Young's modulus and minimum optical phonon frequency of crystals of space group Cm that contain tin

Listed below are 11 crystals of space group Cm that contain tin with their Young's modulus and minimum optical phonon frequency, all calculated with MACE-MPA-0 using MACE.

```
crystal      Young's modulus (GPa)  min. optical phonon at Γ (cm⁻¹)
Si3Sn2C5                       267                           106.65
ZrSn3Se2S6                      50                            49.32
Ga3Sn                           33                            45.00
GeSn2Pb3                        23                            23.24
HfSn3Se2S6                      51                            50.17
In3Au2PdSn6                     22                            17.23
TiSn3Se2S6                      53                            46.86
Ti5GeSnC5                      221                           113.42
In3CuAu2Sn6                     19                            15.15
Sc2GeSnO7                      115                            35.33
Ge7Sn5                          59                            36.58
```

The minimum optical phonon frequency and the Young's modulus tend to rise together across the table. Compared with Sc2GeSnO7, ZrSn3Se2S6 goes against the tendency. Its minimum optical phonon frequency is higher (49.32 cm⁻¹ against 35.33 cm⁻¹), but its Young's modulus is lower (50 GPa against 115 GPa). The tendency likewise fails for HfSn3Se2S6 and Ge7Sn5. With 50.17 cm⁻¹, HfSn3Se2S6 exceeds Ge7Sn5 (36.58 cm⁻¹) in minimum optical phonon frequency, yet the Young's modulus of HfSn3Se2S6 (51 GPa) is lower than that of Ge7Sn5 (59 GPa).